This table collects PBE results for the formation energies of 7 crystals of three elements. I performed the calculations with VASP 6.6.1. I list the mean atomic mass for reference. It follows from the chemical formula rather than from the calculations.

| crystal | formation energy (eV/atom) | mean atomic mass (u) |
|---|---|---|
| InPt6P (P4/mmm) | −0.13 | 164.53 |
| GaIn10Pb (C2) | 0.02 | 118.76 |
| Nb2Fe3Si (P-3m1) | −0.42 | 63.57 |
| Nb4Ni4Si7 (I4/mmm) | −0.64 | 53.53 |
| Al4BiP3 (Amm2) | −0.35 | 51.23 |
| NaPd2O3 (R-3m) | −0.80 | 47.30 |
| ScInN2 (R-3m) | −0.77 | 46.95 |

GaIn10Pb shows the highest formation energy in the table, 0.02 eV/atom, while NaPd2O3 shows the lowest, −0.80 eV/atom. As a rule, though not without exceptions, the crystals with a higher formation energy are also those whose mean atomic mass is higher. Compare GaIn10Pb and InPt6P. The formation energy of GaIn10Pb is higher (0.02 eV/atom against −0.13 eV/atom), but its mean atomic mass is lower (118.76 u against 164.53 u), contrary to the tendency.